I calculated the minimum direct gap and effective electron mass of 18 crystals of space group R3 with PBEsol in GPAW, and the table below lists the results. The column with mean atomic mass is taken from the formula, not from any calculation.

| crystal | minimum direct gap (eV) | electron mass (mₑ) | mean atomic mass (u) |
|---|---|---|---|
| Sr2CaGa3Sn3H3 | 0.57 | 0.3 | 65.3 |
| AlGa2InS6 | 1.12 | 0.1 | 47.4 |
| In2CdGeO6 | 1.18 | 0.2 | 51.1 |
| Zn3TeO6 | 1.21 | 0.2 | 42.0 |
| MgZn5Te6 | 1.31 | 0.1 | 93.1 |
| MgHgGeSnO6 | 1.35 | 0.2 | 51.2 |
| In2GeSnO6 | 1.60 | 0.5 | 51.7 |
| MgCdGeSnO6 | 1.65 | 0.2 | 42.4 |
| MgIn2GeO6 | 2.06 | 0.2 | 42.3 |
| MgZn5S6 | 2.27 | 0.2 | 45.3 |
| Zn2SiSnO6 | 2.49 | 0.3 | 37.4 |
| ZrTiZn2O6 | 2.80 | 0.9 | 36.6 |
| CsZnAs3O6 | 2.97 | 0.9 | 47.2 |
| MgZnGe2O6 | 3.03 | 0.3 | 33.1 |
| ZnSi2GeO6 | 3.30 | 1.0 | 29.0 |
| ZrZn2SiO6 | 3.48 | 0.4 | 34.6 |
| WSi3Pb3O12 | 3.76 | 3.6 | 56.9 |
| Y3AlO6 | 4.66 | 0.5 | 39.0 |

Of all entries, Y3AlO6 comes out with the largest minimum direct gap (4.66 eV), while Sr2CaGa3Sn3H3 has the smallest (0.57 eV). Where the effective electron mass is larger, the minimum direct gap tends to be larger too, with some exceptions. Compare Sr2CaGa3Sn3H3 with MgHgGeSnO6: the first has the larger effective electron mass (0.3 mₑ against 0.2 mₑ) and still the smaller minimum direct gap (0.57 eV against 1.35 eV).